### Results for crystals of two elements: effective hole mass, band gap and volume per atom

Listed below are the calculated effective hole mass, band gap and volume per atom of 8 crystals of two elements. All values come from PBE calculations carried out in VASP 6.6.1.

```
crystal,structure,hole mass (mₑ),band gap (eV),volume per atom (Å³)
TiO2,I4_1/amd,1.48,2.095,11.70
Y2O3,P-3m1,0.90,4.155,13.76
B6Sb,R-3m,0.53,1.966,10.41
SiC2,Imm2,0.46,1.118,8.86
Si5C7,P1,0.36,0.828,9.35
ZnO,zinc blende,0.34,0.626,12.40
CsAu,CsCl type,0.23,1.067,41.84
AlSb,zinc blende,0.16,1.220,30.26
```

Crystals with a larger effective hole mass tend to have a larger band gap as well. One exception concerns Si5C7 and AlSb. The effective hole mass is larger for Si5C7 (0.36 mₑ) than for AlSb (0.16 mₑ), while the band gap of Si5C7, at 0.828 eV, is smaller than that of AlSb, at 1.220 eV. The effective hole mass is largest for TiO2, at 1.48 mₑ, and smallest for AlSb, at 0.16 mₑ.

Measured band gaps are usually larger than those calculated with PBE.